Films with (010) faces, calculated ionisation energy, electron affinity and minimum direct gap

For 11 films with (010) faces, the ionisation energy, electron affinity and minimum direct gap were calculated with HSE06@PBE in GPAW. The values are given below. Prior to these calculations, all structures had been relaxed with PBE.

<table>
<tr><th>crystal</th><th>crystal structure</th><th>film</th><th>ionisation energy (eV)</th><th>electron affinity (eV)</th><th>minimum direct gap (eV)</th></tr>
<tr><td>LiSbSe2(010)</td><td>P2_1/m</td><td>11.5 Å</td><td>5.207</td><td>4.314</td><td>0.9</td></tr>
<tr><td>GaInN2(010)</td><td>Pmc2_1</td><td>11.8 Å</td><td>5.861</td><td>4.582</td><td>1.3</td></tr>
<tr><td>Si3Ge(010)</td><td>Imm2</td><td>6.4 Å, H-capped</td><td>5.033</td><td>3.485</td><td>1.8</td></tr>
<tr><td>Cd3TeSeS(010)</td><td>Imm2</td><td>8.8 Å</td><td>5.912</td><td>4.067</td><td>1.8</td></tr>
<tr><td>Al2Ga2InAs5(010)</td><td>Cm</td><td>8.2 Å</td><td>5.511</td><td>3.728</td><td>1.9</td></tr>
<tr><td>AlGa4As5(010)</td><td>Cm</td><td>4.1 Å</td><td>5.705</td><td>3.412</td><td>2.4</td></tr>
<tr><td>AlGa2P3(010)</td><td>Imm2</td><td>11.7 Å</td><td>5.951</td><td>4.078</td><td>2.5</td></tr>
<tr><td>AlGa3As2P2(010)</td><td>Cm</td><td>4.0 Å</td><td>5.946</td><td>3.422</td><td>2.7</td></tr>
<tr><td>AlBN2(010)</td><td>Cm</td><td>6.7 Å</td><td>5.858</td><td>2.688</td><td>3.2</td></tr>
<tr><td>SiGeO4(010)</td><td>P2_12_12</td><td>7.0 Å</td><td>8.543</td><td>3.995</td><td>4.5</td></tr>
<tr><td>NaLiCl2O8(010)</td><td>Amm2</td><td>10.2 Å</td><td>9.005</td><td>1.612</td><td>7.4</td></tr>
</table>

Of all entries, the electron affinity is largest for GaInN2(010), at 4.582 eV, and smallest for NaLiCl2O8(010), at 1.612 eV. A larger electron affinity tends to go with a smaller minimum direct gap, though not in every case. An exception is SiGeO4(010): its electron affinity is larger than that of AlGa4As5(010) (3.995 eV against 3.412 eV), yet its minimum direct gap is larger (4.5 eV against 2.4 eV). A further exception is found for AlGa2P3(010) and Si3Ge(010): AlGa2P3(010) has the larger electron affinity (4.078 eV against 3.485 eV), yet its minimum direct gap is larger than that of Si3Ge(010) (2.5 eV against 1.8 eV). Cd3TeSeS(010) and SiGeO4(010) have nearly the same electron affinity (4.067 eV and 3.995 eV) but clearly different minimum direct gaps (1.8 eV and 4.5 eV).